We calculated the volume per atom, maximum zone-centre phonon frequency without LO shift and minimum optical phonon frequency of 11 crystals that contain rubidium with SevenNet-0+D3(BJ) in SevenNet 0.13.0, and the results are listed below.

| crystal | structure | volume per atom (Å³) | max. phonon at Γ, no LO shift (cm⁻¹) | min. optical phonon at Γ (cm⁻¹) |
|---|---|---|---|---|
| RbLiBi2O6 | R32 | 14.34 | 613.4 | -210.8 |
| RbLiMn3O6 | C2 | 12.74 | 572.0 | -149.9 |
| RbBF4 | Cmcm | 18.01 | 1010.0 | 15.5 |
| Rb2BaMgP2O8 | P-3m1 | 14.05 | 1072.6 | 18.0 |
| CsRbS | P4/nmm | 39.02 | 181.8 | 25.3 |
| RbKBi2F8 | P2/m | 17.79 | 420.3 | 28.5 |
| Rb2PdF6 | Fm-3m | 17.61 | 597.9 | 64.3 |
| Rb2K3Cl5 | C2/m | 28.20 | 150.8 | 64.7 |
| RbLuSe2 | R-3m | 28.85 | 166.6 | 65.7 |
| RbKMnF4 | I4mm | 17.55 | 385.3 | 76.6 |
| RbNaF2 | R-3m | 17.02 | 279.9 | 104.4 |

Looking down the minimum optical phonon frequency column, the largest value belongs to RbNaF2 (104.4 cm⁻¹) and the smallest to RbLiBi2O6 (-210.8 cm⁻¹). On the whole, crystals with a higher maximum zone-centre phonon frequency without LO shift have a lower minimum optical phonon frequency, though not every pair follows this. Not all crystals follow this pattern. The maximum zone-centre phonon frequency without LO shift is higher for RbNaF2 (279.9 cm⁻¹) than for Rb2K3Cl5 (150.8 cm⁻¹), whereas the minimum optical phonon frequency of RbNaF2 (104.4 cm⁻¹) is higher than that of Rb2K3Cl5 (64.7 cm⁻¹). If we split the table, the 3 crystals that contain oxygen come to a mean minimum optical phonon frequency of -114.2 cm⁻¹, against 55.6 cm⁻¹ for all others. A quick reminder about the phonon frequencies listed here: a negative entry marks an imaginary frequency, and that tells us the structure is not stable in this form.